Below are 7 nitrogen-doped crystals. Their maximum gap near the Fermi level and maximum atomic spin moment come from LDA calculations carried out in SIESTA. Before these calculations, the crystal structures had been relaxed with PBEsol.

| crystal | crystal structure | defect | max. gap near the Fermi level (eV) | max. spin moment of an atom (μB) |
|---|---|---|---|---|
| K2TaSbO6 | Fm-3m | N-doped, cell of 40 atoms | 1.626 | 0.56 |
| Ta3NbO10 | Amm2 | N-doped, cell of 28 atoms | 1.239 | 0.61 |
| ZrO2 | P4_2/mnm | N-doped, cell of 24 atoms | 2.646 | 0.64 |
| TaAlO4 | C2/m | N-doped, cell of 36 atoms | 2.853 | 0.68 |
| HfTi3O8 | C222 | N-doped, cell of 36 atoms | 1.181 | 0.69 |
| SnO2 | rutile | N-doped, +2% biaxial strain in the (001) plane, cell of 24 atoms | 0.562 | 0.85 |
| K3AuO | Pm-3m | N-doped, cell of 35 atoms | 0.428 | 1.12 |

The maximum atomic spin moment and the maximum gap near the Fermi level tend to move in opposite directions: a larger maximum atomic spin moment usually means a smaller maximum gap near the Fermi level. For N-doped TaAlO4 and N-doped K2TaSbO6, the maximum atomic spin moment is 0.68 μB and 0.56 μB, and the maximum gap near the Fermi level is 2.853 eV and 1.626 eV. Here the crystal with the larger maximum atomic spin moment has the larger maximum gap near the Fermi level, against the tendency. The maximum atomic spin moment is 0.68 μB for N-doped TaAlO4 and 0.69 μB for N-doped HfTi3O8, nearly the same. The maximum gap near the Fermi level, however, is 2.853 eV for N-doped TaAlO4 and 1.181 eV for N-doped HfTi3O8. Of all entries, N-doped TaAlO4 has the largest maximum gap near the Fermi level (2.853 eV) and N-doped K3AuO has the smallest (0.428 eV).